Calculated density of states near the Fermi level, volume per atom and Fermi velocity of crystals that contain nitrogen

The density of states near the Fermi level, volume per atom and Fermi velocity below were calculated for 8 crystals that contain nitrogen with HSE03, using the unnamed code.

\begin{tabular}{lrrr}
\hline
crystal & DOS within 0.2 eV of the Fermi level (states/eV per atom) & volume per atom (Å³) & mean Fermi velocity (×10⁵ m/s) \\
\hline
WN (WC type) & 0.4 & 10.1 & 8.0 \\
InCu2N (R-3m) & 0.4 & 13.9 & 7.4 \\
InCd2N (R-3m) & 0.3 & 19.1 & 6.6 \\
Mg2InN (R-3m) & 0.2 & 17.1 & 6.1 \\
Zn2InN (R-3m) & 0.2 & 15.5 & 5.9 \\
HfTi2N (Cmmm) & 0.3 & 14.8 & 4.5 \\
HfMo2N (Cmmm) & 0.6 & 14.4 & 4.2 \\
HfW2N (Cmmm) & 0.6 & 14.6 & 3.8 \\
\hline
\end{tabular}

- As density of states near the Fermi level rises, volume per atom mostly falls.
- Against this tendency, the density of states near the Fermi level of InCd2N exceeds that of Zn2InN (0.3 states/eV per atom against 0.2 states/eV per atom), while its volume per atom is larger: 19.1 Å³ against 15.5 Å³.
- The largest volume per atom belongs to InCd2N (19.1 Å³), the smallest to WN (10.1 Å³).
- For the 4 crystals that contain indium, the mean volume per atom comes to 16.4 Å³. The remaining crystals give 13.5 Å³.